Films with (110) faces: surface energy and work function

Using VASP 6.6.1 with PBE, we computed the surface energy and work function of 13 films with (110) faces. The table summarizes the results.

```
crystal,crystal structure,film,surface energy (J/m²),work function (eV)
CoNiW2(110),Pmmm,8.7 Å,2.638,5.070
AlGaCo2(110),P4/mmm,8.1 Å,1.783,4.839
KNaAu2(110),P4/mmm,8.0 Å,0.214,3.211
LiCdAg2(110),Heusler,4.7 Å,0.624,3.783
VNiPt(110),Imm2,10.8 Å,2.016,4.992
AlNi(110),CsCl type,4.1 Å,1.638,4.752
NbO2(110),I4_1/a,10.3 Å,0.822,3.817
Ti2AlGa(110),Pmmm,6.9 Å,1.606,4.289
MnInNi2(110),Heusler,6.4 Å,1.326,4.497
CoSi(110),CsCl type,7.9 Å,0.906,4.838
LiInO(110),P4/mmm,4.3 Å,0.436,3.742
Na2CdSi(110),F-43m,7.4 Å,0.394,2.602
Ta2W2Mo(110),I4mm,9.1 Å,2.887,4.654
```

Of all entries, CoNiW2(110) has the largest work function, at 5.070 eV, and Na2CdSi(110) the smallest, at 2.602 eV. Broadly, a larger work function goes with a higher surface energy in this set.

AlGaCo2(110) runs against this trend: its work function is larger than that of Ta2W2Mo(110) (4.839 eV against 4.654 eV), yet its surface energy, at 1.783 J/m², is lower than the 2.887 J/m² of Ta2W2Mo(110). A further case is CoSi(110) against Ti2AlGa(110). With 4.838 eV, CoSi(110) has the larger work function (against 4.289 eV), but its surface energy is lower, at 0.906 J/m² compared with 1.606 J/m². For the 3 crystals that contain cobalt, the mean work function is 4.916 eV, compared with 4.034 eV for all other entries.